We calculated the formation energy, minimum optical phonon frequency and maximum zone-centre phonon frequency without LO shift of 14 crystals of space group F-43m with PBEsol in VASP 6.6.1, and the results are listed below.

| crystal | formation energy (eV/atom) | min. optical phonon at Γ (cm⁻¹) | max. phonon at Γ, no LO shift (cm⁻¹) |
|---|---|---|---|
| InCuAgPd | -0.177 | 119.51 | 176.78 |
| AlAg2Pd | -0.299 | 125.96 | 216.13 |
| MnCoRhGe | -0.314 | 205.27 | 256.49 |
| AlCoCuRu | -0.082 | 177.61 | 337.84 |
| CsLiMoSe4 | -0.556 | -40.27 | 359.67 |
| TiAl2Ru | -0.560 | 189.19 | 380.57 |
| LiHfAlPd | -0.623 | 168.12 | 420.74 |
| Li2AlRu | -0.115 | 255.78 | 456.81 |
| CsNaNiF6 | -2.124 | -81.95 | 634.19 |
| BaSrTiNbO6 | -3.131 | 90.39 | 758.99 |
| BaMgHfTiO6 | -2.992 | -245.34 | 848.58 |
| RbCaHfNbO6 | -2.979 | -166.70 | 876.61 |
| Si5SnN8 | -0.907 | 220.76 | 1022.98 |
| BeWO4 | -2.364 | 32.83 | 1076.48 |

Looking down the formation energy column, the largest value belongs to AlCoCuRu (-0.082 eV/atom) and the smallest to BaSrTiNbO6 (-3.131 eV/atom). A higher formation energy mostly goes with a lower maximum zone-centre phonon frequency without LO shift in this table, although the trend is not strict. Not every crystal fits, though. Li2AlRu has a higher formation energy than MnCoRhGe (-0.115 eV/atom against -0.314 eV/atom), yet a higher maximum zone-centre phonon frequency without LO shift (456.81 cm⁻¹ against 256.49 cm⁻¹). Si5SnN8 is a further exception. Its formation energy is higher than that of BaSrTiNbO6 (-0.907 eV/atom against -3.131 eV/atom), yet its maximum zone-centre phonon frequency without LO shift is higher than that of BaSrTiNbO6 (1022.98 cm⁻¹ against 758.99 cm⁻¹). Negative values in the phonon table are how imaginary frequencies are written here. When one appears, the structure is not stable in the form shown.